## Band gaps for a set of crystals that contain selenium

The table lists the band gaps of 8 crystals that contain selenium, calculated with LDA in GPAW 26.7.0 with local orbitals. Before these calculations, the structures were relaxed with r2SCAN+rVV10, which is a different method. The column for mean atomic mass is derived from the formula, not from the calculations.

| crystal | structure | mean atomic mass (u) | band gap (eV) |
|---|---|---|---|
| Sn3Sb6Te11Se | Cm | 122.35 | 0.3 |
| Cd2TeSe | P4/nmm | 107.85 | 0.0 |
| SnSb2TeSe3 | P1 | 103.82 | 0.1 |
| TaReSe2S2 | P3m1 | 98.20 | 0.0 |
| Sn2SeS | Pmc2_1 | 87.11 | 0.6 |
| Re2Se4Cl5 | P1 | 78.69 | 0.4 |
| Ge7SnSe8 | Cm | 78.68 | 0.8 |
| TiMo2Se4S2 | P-3m1 | 68.86 | 0.0 |

The mean atomic mass is almost equal for Re2Se4Cl5 (78.69 u) and Ge7SnSe8 (78.68 u), whereas the band gap is 0.4 eV and 0.8 eV, respectively. No consistent trend connects the mean atomic mass with the band gap in this table. Separating the 4 crystals that contain tin from the rest gives mean band gap values of 0.5 eV and 0.1 eV, respectively.